## Worked example: Fermi velocity and density of states near the Fermi level of crystals of space group P4/mmm

The table below lists the Fermi velocity and density of states near the Fermi level of 8 crystals of space group P4/mmm, all calculated with PBEsol in Quantum ESPRESSO 7.5. The structures used here were not relaxed with the same method: they had been relaxed with PBE beforehand.

```
crystal  mean Fermi velocity (×10⁵ m/s)  DOS within 0.2 eV of the Fermi level (states/eV per atom)
ZrTiN2                            7.119                                                       0.43
NaInSe                            6.430                                                       0.34
NaInS                             6.153                                                       0.33
NaInO                             5.250                                                       0.22
CuW                               4.823                                                       0.80
TiTaMo2                           4.388                                                       1.27
NiRu                              3.530                                                       1.41
TiTaCo2                           2.672                                                       0.86
```

No crystal in the table exceeds NiRu in density of states near the Fermi level (1.41 states/eV per atom), and none falls below NaInO (0.22 states/eV per atom). Crystals with a higher Fermi velocity mostly have a lower density of states near the Fermi level, although this is a tendency rather than a strict rule. Compare ZrTiN2 with NaInO. Although ZrTiN2 has the higher Fermi velocity of the two (7.119 ×10⁵ m/s against 5.250 ×10⁵ m/s), its density of states near the Fermi level of 0.43 states/eV per atom is higher than the 0.22 states/eV per atom of NaInO. Along NaInO 0.22 states/eV per atom, NaInS 0.33 states/eV per atom, NaInSe 0.34 states/eV per atom, where a single element is replaced by the next one down its group, the density of states near the Fermi level increases steadily.